## Elastic constant C33, maximum zone-centre phonon frequency without LO shift, transverse speed of sound and Poisson's ratio across crystals that contain tantalum

This table lists the elastic constant C33, maximum zone-centre phonon frequency without LO shift, transverse speed of sound and Poisson's ratio of 7 crystals that contain tantalum. We calculate all values with PET-OMAD-S in UPET.

\begin{tabular}{lrrrrr}
\hline
crystal & structure & C33 (GPa) & max. phonon at Γ, no LO shift (cm⁻¹) & transverse speed of sound (km/s) & Poisson's ratio \\
\hline
TaNb & P4/nmm & 197.09 & 200 & 1.312 & 0.43 \\
Ta2Rh & I4/mcm & 355.26 & 308 & 1.880 & 0.38 \\
TiTa2Ru3 & P4/mmm & 300.83 & 277 & 2.356 & 0.36 \\
TaNbSi2 & R-3m & 186.90 & 382 & 2.505 & 0.35 \\
Ta3Nb3Al2 & R32 & 211.02 & 282 & 2.304 & 0.34 \\
TaNbIr6 & P-6m2 & 641.77 & 217 & 2.921 & 0.28 \\
TiTaN2 & P-6 & 594.12 & 713 & 3.920 & 0.26 \\
\hline
\end{tabular}

The table's highest Poisson's ratio belongs to TaNb (0.43), its lowest to TiTaN2 (0.26). In most cases, a crystal whose transverse speed of sound is higher has a lower Poisson's ratio. TiTa2Ru3 and Ta3Nb3Al2 run against this tendency: TiTa2Ru3 has the higher transverse speed of sound (2.356 km/s against 2.304 km/s), yet its Poisson's ratio is higher (0.36 against 0.34).